Results for crystals of space group P-62m that contain germanium: lattice parameter a and formation energy

The lattice parameter a and formation energy of 7 crystals of space group P-62m that contain germanium were computed with the unnamed plane-wave code, using HSE06, and are shown in the following table.

| crystal | a (Å) | formation energy (eV/atom) |
|---|---|---|
| Ti3Ta3SiGe2 | 6.7848 | -0.632 |
| Ti3Nb3SiGe2 | 6.8040 | -0.718 |
| Ti6Si2Ge | 6.8648 | -0.717 |
| Mo6Si2Ge | 6.9271 | -0.142 |
| W6Si2Ge | 6.9867 | 0.129 |
| Zr3Ti3SiGe2 | 7.0107 | -0.887 |
| Ta6Si2Ge | 7.0863 | -0.421 |

Of the crystals in the table, Ta6Si2Ge has the largest lattice parameter a (7.0863 Å) and Ti3Ta3SiGe2 the smallest (6.7848 Å). Knowing the lattice parameter a of a crystal in this table tells little about its formation energy. If we separate the 4 crystals that contain titanium from the rest, their mean lattice parameter a is 6.8661 Å, against 7.0000 Å for the rest.